# A table of defect formation energy and density of states near the Fermi level for point defects in crystals that contain barium

For 10 point defects in crystals that contain barium, the defect formation energy and density of states near the Fermi level were calculated with PBE using Quantum ESPRESSO 7.5, and the results are collected in the following table.

| crystal | crystal structure | defect | defect formation energy (eV) | DOS within 0.4 eV of the Fermi level (states/eV per atom) |
|---|---|---|---|---|
| Ba3C | P6_3/mcm | H interstitial, cell of 25 atoms | −0.826 | 0.9 |
| BaHfAl4 | R3m | Hf vacancy, +1% biaxial strain in the (111) plane, cell of 23 atoms | −0.172 | 0.6 |
| Ba5Al5Pb | P-6m2 | Pb interstitial, cell of 34 atoms | 0.805 | 0.5 |
| BaAlGe | P-6m2 | Al vacancy, cell of 23 atoms | 0.949 | 0.6 |
| CsBaSb4 | Pm | Cs-on-Ba antisite, cell of 36 atoms | 1.855 | 0.4 |
| Ba2YTi3O8 | P4/mmm | Ti vacancy (5-fold site), cell of 27 atoms | 1.878 | 0.3 |
| Ba2LaCu3O7 | Pmmm | O vacancy (site 4 of 4), cell of 25 atoms | 2.020 | 0.3 |
| Ba2TiNbO6 | P4/mmm | Ba vacancy, cell of 39 atoms | 3.383 | 0.2 |
| Ba2ZrNbO6 | Fm-3m | Zr-on-Ba antisite, cell of 30 atoms | 3.556 | 0.3 |
| BaSrNb2O6 | Fm-3m | Sr interstitial, cell of 31 atoms | 6.111 | 0.3 |

The density of states near the Fermi level spans from 0.2 states/eV per atom for the Ba vacancy in Ba2TiNbO6 up to 0.9 states/eV per atom for the H interstitial in Ba3C. A tendency can be seen for the defect formation energy to be lower in crystals whose density of states near the Fermi level is higher.

Against this trend, the Sr interstitial in BaSrNb2O6 has a higher density of states near the Fermi level than the Ba vacancy in Ba2TiNbO6 (0.3 states/eV per atom and 0.2 states/eV per atom), but a defect formation energy that is higher, 6.111 eV as opposed to 3.383 eV. A mean density of states near the Fermi level of 0.3 states/eV per atom is found for the 5 crystals that contain oxygen, compared with 0.6 states/eV per atom for the others.